Table of density, effective electron mass and volume per atom: crystals that contain arsenic

For 7 crystals that contain arsenic we have calculated the density, effective electron mass and volume per atom with PBE, and the runs were done in CP2K. The results are tabulated below. Mean atomic masses are worked out from the formulae alone and are not part of the computed results.

```
crystal,structure,density (g/cm³),electron mass (mₑ),mean atomic mass (u),volume per atom (Å³)
Al4AsP3,R3m,2.7,0.34,34.5,21.56
Al5As2P3,R3m,2.9,0.33,37.8,21.97
AlGa3As2P2,R3m,4.2,0.07,56.0,22.34
Al4SbAs3,I-42m,3.7,0.14,56.8,25.23
Al3SbAs2,P3m1,3.8,0.09,58.8,25.69
Al3SbAs2,C222_1,3.8,0.11,58.8,25.75
Ga3In2As2P3,Cm,4.7,0.03,68.2,24.33
```

Taken across the table, the crystals with the higher mean atomic mass mostly show the larger volume per atom too. It does not hold for Ga3In2As2P3 against Al3SbAs2 (P3m1): mean atomic mass 68.2 u against 58.8 u, but volume per atom 24.33 Å³ against 25.69 Å³, so the volume per atom of Ga3In2As2P3 is smaller. The largest volume per atom in the table belongs to Al3SbAs2 (C222_1) (25.75 Å³), and the smallest to Al4AsP3 (21.56 Å³).